This page collects the calculated density of states near the Fermi level and maximum atomic spin moment of 8 point defects in crystals that contain silicon, obtained with LDA in SIESTA. The structures were relaxed beforehand with PBE, a different method.

\begin{tabular}{lrrrr}
\hline
crystal & crystal structure & defect & DOS within 0.4 eV of the Fermi level (states/eV per atom) & max. spin moment of an atom (μB) \\
\hline
TiCoSi & P-62m & As-doped, cell of 27 atoms & 0.781 & 0.001 \\
NiRuSi4 & P4/mmm & Mn-doped, cell of 24 atoms & 0.436 & 0.655 \\
Si3Ge4Sn2C & Imm2 & V-doped, cell of 30 atoms & 0.246 & 1.774 \\
CoNi3Si8 & Pmmm & Co-on-Si antisite (next to 2 Co, 2 Ni and 6 Si), cell of 24 atoms & 0.399 & 0.911 \\
V6Ni16Si7 & Fm-3m & Sb-doped, cell of 29 atoms & 0.975 & 1.027 \\
MoSi2 & Fmmm & Mn-doped, +0.75\% biaxial strain in the (110) plane, cell of 27 atoms & 0.201 & 0.445 \\
Ni4Si3Ge & Pm & Co-doped, cell of 32 atoms & 0.416 & 1.527 \\
WSiC2 & P6\_3mc & Cr-doped, cell of 32 atoms & 0.432 & 1.030 \\
\hline
\end{tabular}

In this table, density of states near the Fermi level and maximum atomic spin moment show no clear relation. V-doped Si3Ge4Sn2C has the largest maximum atomic spin moment in the table, 1.774 μB, and As-doped TiCoSi the smallest maximum atomic spin moment, 0.001 μB.